### Table of bulk modulus, density, elastic constant C33 and longitudinal speed of sound for crystals that contain arsenic

Using UPET 0.3.1 and PET-OMat-S, the bulk modulus, density, elastic constant C33 and longitudinal speed of sound were calculated for 10 crystals that contain arsenic, as listed in the table below.

| crystal | bulk modulus (GPa) | density (g/cm³) | C33 (GPa) | longitudinal speed of sound (km/s) |
|---|---|---|---|---|
| Ni2BiAs (P-6m2) | 106.5 | 9.8 | 133.7 | 3.8 |
| ZnAlAsS (R3m) | 64.5 | 3.8 | 131.9 | 5.5 |
| Ga5As4P (R3m) | 62.7 | 4.9 | 130.9 | 4.9 |
| AlTlAsP (R3m) | 55.7 | 5.4 | 112.8 | 4.1 |
| AlIn5As3P3 (P3m1) | 55.5 | 4.7 | 109.2 | 4.5 |
| In4As3P (R3m) | 50.2 | 5.1 | 99.4 | 4.1 |
| Ga5Sb4As (R3m) | 46.3 | 5.3 | 98.0 | 4.0 |
| SrAg2As2 (P4/nmm) | 61.4 | 6.6 | 89.9 | 3.6 |
| BaCaLi2As2 (P-3m1) | 40.3 | 3.9 | 63.0 | 4.5 |
| In6Sb5As (P-4m2) | 40.0 | 5.4 | 55.1 | 3.5 |

A higher density tends to come with a lower longitudinal speed of sound in this table. Ni2BiAs and In6Sb5As go against this: Ni2BiAs has a density of 9.8 g/cm³ and In6Sb5As one of 5.4 g/cm³, but the longitudinal speed of sound is 3.8 km/s for Ni2BiAs and 3.5 km/s for In6Sb5As, so that of Ni2BiAs is higher. The longitudinal speed of sound ranges from 3.5 km/s for In6Sb5As up to 5.5 km/s for ZnAlAsS.